The table below gives the net spin moment per atom and band gap on the k-point mesh of 11 crystals of space group P1 that contain oxygen, calculated with r2SCAN in VASP. The structures used here had already been relaxed with another method, PBE+U. Zero stands for any gap under 0.1 eV. Unlike the other columns, the mean atomic mass needs no calculation, since the formula alone fixes it.

| crystal | mean atomic mass (u) | net moment per atom (μB) | gap on the k-point mesh (eV) |
|---|---|---|---|
| Ba2LaCo3O7 | 54.0 | 0.615 | 0.00 |
| Ba3V2MoO9 | 50.3 | 0.267 | 0.00 |
| Li5Mn3Si2O10 | 20.8 | 0.200 | 0.84 |
| V2InSe2O10 | 35.6 | 0.200 | 0.00 |
| CoBi2O6 | 63.7 | 0.173 | 0.00 |
| Ca5V2BiO10 | 37.3 | 0.167 | 0.19 |
| Cr3Tl2Se6O18 | 45.7 | 0.138 | 0.00 |
| Sr4CrMo2O12 | 41.4 | 0.105 | 0.68 |
| MnFe7Bi4O18 | 52.3 | 0.033 | 0.76 |
| Cr4B6O15 | 20.5 | 0.000 | 2.97 |
| Mn4B6O15 | 21.0 | 0.000 | 0.86 |

The 3 crystals that contain chromium have a mean band gap on the k-point mesh of 1.22 eV. For the others the mean is 0.33 eV. Here band gap on the k-point mesh and net spin moment per atom tend to go in opposite directions: where the band gap on the k-point mesh is larger, the net spin moment per atom is mostly smaller. A counterexample is Li5Mn3Si2O10, which has a larger band gap on the k-point mesh than Cr3Tl2Se6O18 (0.84 eV against 0.00 eV) and still a net spin moment per atom that is larger (0.200 μB against 0.138 μB).